### Calculated density, formation energy and mean nearest-neighbour distance of crystals of space group Pm that contain oxygen

The table lists the density, formation energy and mean nearest-neighbour distance of 12 crystals of space group Pm that contain oxygen, calculated with SevenNet-l3i5+D3(BJ) in SevenNet. Unlike the other columns, the mean atomic mass is not a result of the calculations but of the formula. The calculations say nothing about whether every one of these crystals can be made. Some have only been described on paper.

```
crystal	density (g/cm³)	formation energy (eV/atom)	mean nearest-neighbour distance (Å)	mean atomic mass (u)
Lu3YO6	9.253	-3.68	2.2084	71
SnPb3O4	8.844	-1.21	2.2189	101
BaPb3O4	8.644	-1.54	2.2944	103
La2LuYO6	7.269	-3.57	2.2666	64
ZrHfSiGeO8	6.428	-2.74	1.9114	42
La3YO6	6.409	-3.53	2.3479	60
Gd3YSc4O12	6.211	-3.62	2.1259	47
Si2GeSnO8	5.571	-2.14	1.8394	31
GdY3Sc4O12	5.343	-3.63	2.1224	40
CsNaH2O2	2.919	-1.30	1.5045	32
RbNaH2O2	2.493	-1.32	1.4857	24
KNaH2O2	2.004	-1.36	1.4685	16
```

Lu3YO6 has the highest density in the table, 9.253 g/cm³, and KNaH2O2 the lowest, 2.004 g/cm³. In most cases, the crystal with the higher mean atomic mass also has the higher density. An exception: the mean atomic mass of BaPb3O4 is higher than that of Lu3YO6 (103 u against 71 u), but its density is lower (8.644 g/cm³ against 9.253 g/cm³). Although the atoms of BaPb3O4 are heavier than those of Lu3YO6, BaPb3O4 is less dense. Its volume per atom is 19.760 Å³, compared with 12.738 Å³ for Lu3YO6, and this difference more than compensates for the greater mass. Mean density: 2.472 g/cm³ for the 3 crystals that contain sodium, 7.108 g/cm³ for the rest. The density rises step by step along KNaH2O2 2.004 g/cm³, RbNaH2O2 2.493 g/cm³, CsNaH2O2 2.919 g/cm³, where one element is replaced by the next in its group.